Table of band gaps: crystals of space group I4/mcm that contain tellurium

This table collects 6 crystals of space group I4/mcm that contain tellurium. Their band gaps were calculated with VASP at the G0W0@PBE level. Before these calculations, the crystal structures had been relaxed with PBEsol. The mean atomic mass is not a calculated result. It follows directly from the formula.

\begin{tabular}{lrr}
\hline
crystal & band gap (eV) & mean atomic mass (u) \\
\hline
KInTe2 & 1.733 & 102.3 \\
RbInTe2 & 1.944 & 113.9 \\
KAlTe2 & 2.714 & 80.3 \\
NaInTe2 & 1.191 & 98.3 \\
BaTe2 & 0.970 & 130.8 \\
SrTe2 & 0.900 & 114.3 \\
\hline
\end{tabular}

As a rule of thumb for this set, the larger the band gap, the lower the mean atomic mass, with some exceptions. An example that goes the other way: the band gap of RbInTe2 (1.944 eV) is larger than that of NaInTe2 (1.191 eV), and still RbInTe2 has a higher mean atomic mass, 113.9 u compared with 98.3 u.